# Calculated density and transverse speed of sound of crystals of space group C2/m

Every value in the table below is a calculated one: LAMMPS 22 Jul 2025 was used with EAM to obtain the density and transverse speed of sound of 9 crystals of space group C2/m.

```
crystal     density (g/cm³)  transverse speed of sound (km/s)
Al5Ag                   4.0                              2.60
Fe4Ni3                  8.4                              3.10
Fe3Pd                   9.0                              2.22
Fe2CoNi4Pd              9.1                              2.54
Co3Pd                   9.6                              2.43
Ni12Pd2Pt              10.5                              2.51
CoPd5                  11.5                              2.25
Ni2PdPt                13.5                              2.05
TaPt5                  20.6                              1.30
```

As a rule, though not without exceptions, the crystals whose transverse speed of sound is higher have a lower density. Ni12Pd2Pt and Fe3Pd are an example that does not fit. Although the transverse speed of sound of Ni12Pd2Pt is higher (2.51 km/s, versus 2.22 km/s for Fe3Pd), its density is higher (10.5 g/cm³, versus 9.0 g/cm³).